For 10 films that contain arsenic we computed the ionisation energy and surface energy with PBEsol in SIESTA, and the results are collected in the table.

```
crystal             crystal structure    film  ionisation energy (eV)  surface energy (J/m²)
Al2GaAs2P(11-20)                 P3m1   4.0 Å                   5.499                   0.71
Al3Ga2SbAs4(11-20)                R3m   6.1 Å                   5.047                   0.76
AlGa4As5(100)                    Imm2   8.1 Å                   5.024                   0.74
In5As2P3(11-20)                   R3m   6.3 Å                   5.010                   0.68
GaAs(110)                 zinc blende   8.0 Å                   4.908                   0.71
Al4SbAs2P(11-20)                  R3m  10.2 Å                   4.880                   0.75
InAs(110)                 zinc blende   8.6 Å                   4.878                   0.57
GaInSbAs(11-20)                   R3m   6.6 Å                   4.707                   0.48
In3Sb2As(11-20)                  P3m1   9.0 Å                   4.627                   0.45
CaZn2SbAs(11-20)                 P3m1   8.5 Å                   4.029                   0.68
```

Crystals with a higher ionisation energy tend to have a higher surface energy as well, though this is not a strict rule. Compare Al2GaAs2P(11-20) with Al4SbAs2P(11-20). Although Al2GaAs2P(11-20) has a higher ionisation energy (5.499 eV versus 4.880 eV), its surface energy is lower (0.71 J/m² versus 0.75 J/m²). Likewise, GaInSbAs(11-20) has a higher ionisation energy than CaZn2SbAs(11-20) (4.707 eV and 4.029 eV), whereas its surface energy, 0.48 J/m², is lower than the 0.68 J/m² of CaZn2SbAs(11-20). Al4SbAs2P(11-20) and InAs(110) have almost the same ionisation energy, 4.880 eV and 4.878 eV, but their surface energy differs clearly, 0.75 J/m² against 0.57 J/m². Of the crystals in the table, 4 contain aluminium. Their mean ionisation energy is 5.112 eV, while the others have a mean of 4.693 eV.